The band gap and lattice parameter a of crystals with the zinc-blende structure

For this exercise, the band gap and lattice parameter a of 8 crystals with the zinc-blende structure were calculated with RPBE+D3, using VASP, and collected in the table below.

| crystal | band gap (eV) | a (Å) |
|---|---|---|
| GaSb | 0.000 | 6.19 |
| AuBr | 0.000 | 6.23 |
| InP | 0.614 | 5.94 |
| CuBr | 0.647 | 5.65 |
| ZnSe | 1.419 | 5.68 |
| AlP | 1.681 | 5.48 |
| GaP | 1.715 | 5.48 |
| ZnS | 2.312 | 5.39 |

Along the series AlP 1.681 eV, GaP 1.715 eV, InP 0.614 eV, where one element moved down its group, the band gap showed no steady trend. Crystals with a larger lattice parameter a mostly had a smaller band gap, though the tendency was not strict. This did not hold for ZnSe and CuBr. Although the lattice parameter a was larger for ZnSe (5.68 Å) than for CuBr (5.65 Å), the band gap of ZnSe (1.419 eV) was larger than that of CuBr (0.647 eV).